**Degree of spin polarisation near the Fermi level, net spin moment per atom, Fermi velocity and density of states near the Fermi level results for crystals that contain cobalt**

The table below lists the degree of spin polarisation near the Fermi level, net spin moment per atom, Fermi velocity and density of states near the Fermi level of 9 crystals that contain cobalt, calculated with RPBE in GPAW 26.7.0. Structural relaxation had been done separately, with PBE.

```json
[
  {"crystal": "FeCo3", "structure": "P-6m2", "degree of spin polarisation (%)": 64.4, "net moment per atom (μB)": 1.825, "mean Fermi velocity (×10⁵ m/s)": 2.6, "DOS within 0.2 eV of the Fermi level (states/eV per atom)": 1.04},
  {"crystal": "Co3Pd", "structure": "P-6m2", "degree of spin polarisation (%)": 69.7, "net moment per atom (μB)": 1.388, "mean Fermi velocity (×10⁵ m/s)": 2.9, "DOS within 0.2 eV of the Fermi level (states/eV per atom)": 1.01},
  {"crystal": "FeCoPd2", "structure": "Pmm2", "degree of spin polarisation (%)": 68.0, "net moment per atom (μB)": 1.354, "mean Fermi velocity (×10⁵ m/s)": 3.0, "DOS within 0.2 eV of the Fermi level (states/eV per atom)": 0.90},
  {"crystal": "CoRh", "structure": "WC type", "degree of spin polarisation (%)": 26.1, "net moment per atom (μB)": 1.251, "mean Fermi velocity (×10⁵ m/s)": 3.6, "DOS within 0.2 eV of the Fermi level (states/eV per atom)": 1.09},
  {"crystal": "Co3Cu", "structure": "P-6m2", "degree of spin polarisation (%)": 67.9, "net moment per atom (μB)": 1.213, "mean Fermi velocity (×10⁵ m/s)": 2.7, "DOS within 0.2 eV of the Fermi level (states/eV per atom)": 1.02},
  {"crystal": "VCo2Sn", "structure": "Heusler", "degree of spin polarisation (%)": 95.0, "net moment per atom (μB)": 0.750, "mean Fermi velocity (×10⁵ m/s)": 1.7, "DOS within 0.2 eV of the Fermi level (states/eV per atom)": 0.89},
  {"crystal": "CdCoO2", "structure": "P4/mmm", "degree of spin polarisation (%)": 98.0, "net moment per atom (μB)": 0.750, "mean Fermi velocity (×10⁵ m/s)": 1.2, "DOS within 0.2 eV of the Fermi level (states/eV per atom)": 0.91},
  {"crystal": "CoCu2Pt", "structure": "Cmmm", "degree of spin polarisation (%)": 69.8, "net moment per atom (μB)": 0.522, "mean Fermi velocity (×10⁵ m/s)": 2.8, "DOS within 0.2 eV of the Fermi level (states/eV per atom)": 1.06},
  {"crystal": "CoRu2", "structure": "CdI2 type", "degree of spin polarisation (%)": 6.1, "net moment per atom (μB)": 0.446, "mean Fermi velocity (×10⁵ m/s)": 3.7, "DOS within 0.2 eV of the Fermi level (states/eV per atom)": 1.47}
]
```

Crystals with a higher degree of spin polarisation near the Fermi level generally had a lower density of states near the Fermi level. CoCu2Pt and FeCoPd2 went against this trend. CoCu2Pt had the higher degree of spin polarisation near the Fermi level of the two (69.8 % against 68.0 %), yet its density of states near the Fermi level was higher: 1.06 states/eV per atom against 0.90 states/eV per atom. Of all entries, CdCoO2 had the highest degree of spin polarisation near the Fermi level (98.0 %) and CoRu2 the lowest (6.1 %).